Calculations with EAM in LAMMPS 22 Jul 2025 give the change in volume per atom and distance to the site's neighbours of 9 iron-doped crystals. The table collects the results.

| crystal | crystal structure | defect | change in volume (%) | mean distance to neighbours (Å) |
|---|---|---|---|---|
| CoCuAg | P3m1 | Fe-doped, cell of 27 atoms | 0.2 | 2.6686 |
| TaNi5 | F-43m | Fe-doped, cell of 24 atoms | 0.2 | 2.7573 |
| Cu | fcc | Fe-doped, cell of 27 atoms | 0.1 | 2.5485 |
| CoNi2 | I4/mmm | Fe-doped, cell of 27 atoms | 0.1 | 2.4952 |
| ZrCo2 | cubic Laves | Fe-doped, cell of 24 atoms | -0.1 | 2.4441 |
| Al2Pt | antifluorite | Fe-doped, cell of 48 atoms | -0.2 | 2.4927 |
| Al | fcc | Fe-doped, cell of 36 atoms | -0.8 | 2.8121 |
| AlCu | R-3m | Fe-doped, cell of 32 atoms | -0.9 | 2.6783 |
| AlPt3 | Cu3Au type | Fe-doped, cell of 32 atoms | -1.0 | 2.7206 |

Knowing the distance to the site's neighbours of a crystal in this table does not tell us much about its change in volume per atom. The mean distance to the site's neighbours is 2.5360 Å among the 3 crystals that contain cobalt. It is 2.6683 Å among all other entries.